I calculated the density and mean nearest-neighbour distance of 13 crystals that contain nitrogen with SCAN, using VASP 6.6.1, and collect the results in the table below. I obtained the mean atomic mass from the chemical formula alone, not from the calculations. The calculations do not indicate which of these crystals can be synthesized, and some of them are purely hypothetical.

| crystal | density (g/cm³) | mean nearest-neighbour distance (Å) | mean atomic mass (u) |
|---|---|---|---|
| B2AsN (P-4m2) | 4.820 | 1.78 | 27.64 |
| Ti4AlCN4 (R3m) | 5.034 | 2.10 | 28.65 |
| Sc3InN4 (P-43m) | 4.315 | 2.11 | 38.21 |
| TiNbCN (Cm) | 6.596 | 2.15 | 41.70 |
| MgSnN2 (P3m1) | 5.069 | 2.05 | 42.76 |
| Ga4PN3 (P-43m) | 5.454 | 2.04 | 43.99 |
| Zr2TiNb2N5 (R-3m) | 7.363 | 2.21 | 48.62 |
| AlGa2In3N6 (P31m) | 6.215 | 1.97 | 49.58 |
| Nb5MoN6 (Cmmm) | 8.234 | 2.18 | 53.71 |
| ScIn5N6 (P31m) | 6.318 | 2.14 | 58.59 |
| HfMoN2 (P-6m2) | 11.813 | 2.19 | 75.61 |
| Sr3SbN (Pm-3m) | 4.742 | 2.81 | 79.73 |
| Zr2W3N5 (P-6m2) | 12.228 | 2.19 | 80.40 |

In this set, the mean nearest-neighbour distance is largest for Sr3SbN and smallest for B2AsN, at 2.81 Å and 1.78 Å respectively. The mean atomic mass and the mean nearest-neighbour distance broadly go together in this table. A higher mean atomic mass usually comes with a larger mean nearest-neighbour distance.

This does not hold for AlGa2In3N6 and Sc3InN4. Although AlGa2In3N6 has the higher mean atomic mass (49.58 u against 38.21 u), its mean nearest-neighbour distance (1.97 Å) is smaller than that of Sc3InN4 (2.11 Å). I also find the opposite behaviour for ScIn5N6 and Zr2TiNb2N5, where the higher mean atomic mass belongs to ScIn5N6 (58.59 u, compared with 48.62 u for Zr2TiNb2N5) but the mean nearest-neighbour distance of ScIn5N6, 2.14 Å, is smaller than the 2.21 Å obtained for Zr2TiNb2N5. A similar mean atomic mass does not imply a similar mean nearest-neighbour distance here. The mean atomic mass of Sr3SbN is 79.73 u and that of Zr2W3N5 is 80.40 u, but their mean nearest-neighbour distances are 2.81 Å and 2.19 Å.